# Computed outward shift of the neighbours, maximum shift of a host atom and defect formation energy for point defects in crystals that contain platinum

The table lists the outward shift of the neighbours, maximum shift of a host atom and defect formation energy of 8 point defects in crystals that contain platinum, calculated with PET-OMat-S in UPET 0.3.1.

```json
[
  {"crystal": "AuPt", "crystal structure": "R-3m", "defect": "Au-on-Pt antisite, cell of 32 atoms", "mean outward shift of neighbours (Å)": 0.02, "max. shift of a host atom (Å)": 0.03, "defect formation energy (eV)": 0.04},
  {"crystal": "PdPtGe", "crystal structure": "Pm", "defect": "Pt-on-Pd antisite (site 3 of 3), cell of 27 atoms", "mean outward shift of neighbours (Å)": 0.00, "max. shift of a host atom (Å)": 0.04, "defect formation energy (eV)": 0.21},
  {"crystal": "Ni3Pt", "crystal structure": "Cu3Au type", "defect": "Ni vacancy, cell of 31 atoms", "mean outward shift of neighbours (Å)": -0.02, "max. shift of a host atom (Å)": 0.04, "defect formation energy (eV)": 1.26},
  {"crystal": "Cu2Pt", "crystal structure": "I4/mmm", "defect": "Pt vacancy, cell of 26 atoms", "mean outward shift of neighbours (Å)": -0.07, "max. shift of a host atom (Å)": 0.26, "defect formation energy (eV)": 1.55},
  {"crystal": "GaHg2PtPb2", "crystal structure": "R-3m", "defect": "Pt-on-Ga antisite, cell of 24 atoms", "mean outward shift of neighbours (Å)": -0.08, "max. shift of a host atom (Å)": 0.10, "defect formation energy (eV)": -0.24},
  {"crystal": "TiPtSi", "crystal structure": "I-4m2", "defect": "Pt vacancy, −0.8% biaxial strain in the (001) plane, cell of 23 atoms", "mean outward shift of neighbours (Å)": -0.14, "max. shift of a host atom (Å)": 0.27, "defect formation energy (eV)": 3.35},
  {"crystal": "ZrPtSi2", "crystal structure": "Pmma", "defect": "Zr vacancy, cell of 31 atoms", "mean outward shift of neighbours (Å)": -0.19, "max. shift of a host atom (Å)": 0.53, "defect formation energy (eV)": 3.16},
  {"crystal": "Li4Ga2PdPt", "crystal structure": "R3m", "defect": "Ga vacancy (8-fold site), cell of 31 atoms", "mean outward shift of neighbours (Å)": -0.21, "max. shift of a host atom (Å)": 0.80, "defect formation energy (eV)": 1.64}
]
```

In general, the maximum shift of a host atom is smaller where the outward shift of the neighbours is larger, although the trend is not strict. The tendency does not hold for the Pt vacancy in Cu2Pt compared with the Pt-on-Ga antisite in GaHg2PtPb2. Although the outward shift of the neighbours of the Pt vacancy in Cu2Pt is larger, -0.07 Å as opposed to -0.08 Å, its maximum shift of a host atom of 0.26 Å is larger than the 0.10 Å of the Pt-on-Ga antisite in GaHg2PtPb2. Only neutral defects are treated here, and the energies assume exchange of atoms with the pure elements.